Crystals that contain titanium: maximum zone-centre phonon frequency without LO shift, minimum optical phonon frequency and density

For 7 crystals that contain titanium, we calculated maximum zone-centre phonon frequency without LO shift, minimum optical phonon frequency and density with MACE-MPA-0+D3(BJ) in MACE. The results are in the table. The mean atomic mass is not a calculated result. It follows from the formula.

\begin{tabular}{lrrrrr}
\hline
crystal & structure & max. phonon at Γ, no LO shift (cm⁻¹) & min. optical phonon at Γ (cm⁻¹) & density (g/cm³) & mean atomic mass (u) \\
\hline
Ti2SnPb3O9 & Cm & 779 & -31.90 & 8.29 & 65.34 \\
Sr2HfTiO6 & I4/m & 815 & -37.14 & 6.43 & 49.76 \\
Y2TiPbO6 & R32 & 662 & -306.18 & 5.94 & 52.89 \\
Ba2SrTi3O9 & Cmmm & 754 & -162.77 & 5.72 & 43.32 \\
BaTiSO2 & Pmm2 & 705 & -70.01 & 4.72 & 49.85 \\
Ti3GeO8 & Cmmm & 795 & 83.75 & 4.66 & 28.69 \\
TiCdCl2O2 & Pmm2 & 497 & -112.64 & 3.94 & 43.86 \\
\hline
\end{tabular}

In maximum zone-centre phonon frequency without LO shift, TiCdCl2O2 sits at the bottom with 497 cm⁻¹. Sr2HfTiO6 sits at the top with 815 cm⁻¹. In most cases, the crystal with the higher minimum optical phonon frequency also has the higher maximum zone-centre phonon frequency without LO shift. Ti2SnPb3O9 and Sr2HfTiO6 break the trend. With -31.90 cm⁻¹, the minimum optical phonon frequency of Ti2SnPb3O9 is higher than the -37.14 cm⁻¹ of Sr2HfTiO6. The maximum zone-centre phonon frequency without LO shift of Ti2SnPb3O9 is lower, though: 779 cm⁻¹ against 815 cm⁻¹. In the table, a negative frequency stands for an imaginary one. An imaginary frequency means that the structure is not stable in this form.